This table covers 6 films that contain aluminium. Their density of states near the Fermi level, surface energy, mean nearest-neighbour distance and work function were obtained from calculations with AM05 in SIESTA.

```
crystal        crystal structure    film  DOS within 0.2 eV of the Fermi level (states/eV per atom)  surface energy (J/m²)  mean nearest-neighbour distance (Å)  work function (eV)
Zr3Al(0001)             P6_3/mmc  10.0 Å                                                       1.49                    2.0                                2.970                3.56
AlRu(110)              CsCl type   4.2 Å                                                       1.49                    2.8                                2.563                4.55
AlCoRh(11-20)               P3m1   5.4 Å                                                       1.30                    2.4                                2.423                4.23
Y2AlNi2(100)                Immm   8.3 Å                                                       0.87                    1.7                                2.564                3.12
Al3Ni2(10-11)               R-3m   9.5 Å                                                       0.59                    1.8                                2.399                4.09
ZnAl4Cu(100)                I422   9.3 Å                                                       0.39                    1.4                                2.506                3.96
```

On the whole, the work function increases with the surface energy, though the trend admits exceptions. One departure from the trend concerns Zr3Al(0001) and Al3Ni2(10-11). The surface energy is 2.0 J/m² for Zr3Al(0001) and 1.8 J/m² for Al3Ni2(10-11), while the work function is 3.56 eV and 4.09 eV respectively, so the work function of Zr3Al(0001) is smaller. The work function ranges from 3.12 eV for Y2AlNi2(100) to 4.55 eV for AlRu(110).